Properties of films that contain oxygen: surface energy and mean nearest-neighbour distance

For 12 films that contain oxygen, the surface energy and mean nearest-neighbour distance were calculated with PET-OMAD-S+D3(BJ), using UPET 0.3.1, and are collected in the table.

```
crystal,crystal structure,film,surface energy (J/m²),mean nearest-neighbour distance (Å)
In2O3(10-11),R-3c,9.2 Å,1.932,2.06
MgZnO2(11-20),R-3m,4.6 Å,2.500,2.04
ZrO2(010),P2_1/c,10.5 Å,3.027,2.03
HfO2(100),P4_2/nmc,3.6 Å,1.404,1.97
SrCaTi2O6(100),I-42m,10.8 Å,1.491,1.97
Rh2O3(0001),R-3c,9.2 Å,1.924,1.95
MgSnO3(0001),R-3,4.7 Å,1.300,1.94
ScNbO4(100),Pmn2_1,5.1 Å,1.287,1.91
AlInO3(10-10),P6_3/mmc,8.5 Å,1.440,1.90
Cu2O(111),Pn-3m,7.4 Å,1.292,1.82
GeO2(0001),P3_221,9.5 Å,1.031,1.74
LiBO2(110),I-42d,8.9 Å,1.298,1.55
```

The highest surface energy in the table is found for ZrO2(010) (3.027 J/m²), the lowest for GeO2(0001) (1.031 J/m²). Crystals with a higher surface energy mostly have a larger mean nearest-neighbour distance as well. One exception is given by ZrO2(010) and In2O3(10-11), with values of surface energy of 3.027 J/m² and 1.932 J/m² and values of mean nearest-neighbour distance of 2.03 Å and 2.06 Å. Here the crystal with the higher surface energy, ZrO2(010), has the smaller mean nearest-neighbour distance. For MgSnO3(0001) and LiBO2(110), the values of surface energy lie close together (1.300 J/m², 1.298 J/m²), whereas those of mean nearest-neighbour distance do not (1.94 Å, 1.55 Å).